This table lists the formation energy and band gap of 10 crystals that contain sulfur. The values were calculated with r2SCAN in GPAW 26.7.0. The mean atomic mass depends only on the chemical formula. It is therefore not a calculated property.

```
crystal   structure  mean atomic mass (u)  formation energy (eV/atom)  band gap (eV)
SiGeS2O2         C2                 32.81                       −1.39           3.13
SrMgS2       P4/mmm                 44.01                       −1.89           2.30
Cu3SbS4        Pmm2                 55.08                       −0.24           0.00
LaCrS3         R-3c                 57.42                       −1.75           0.77
CuWS4           P-1                 62.60                       −0.38           0.00
PdSeS         P2_13                 72.48                       −0.27           0.00
ScCdSbS         R3m                 77.80                       −0.78           0.78
PdPbS2         Imma                 94.44                       −0.51           0.40
WS          WC type                107.95                        0.13           0.00
Cd4Te3S          Cm                108.06                       −0.60           0.81
```

When the formation energy is higher, the band gap is usually smaller. The trend does not hold for Cd4Te3S and LaCrS3. Cd4Te3S has a formation energy of −0.60 eV/atom, while LaCrS3 has −1.75 eV/atom. However, Cd4Te3S has a band gap of 0.81 eV, which is larger than the 0.77 eV of LaCrS3.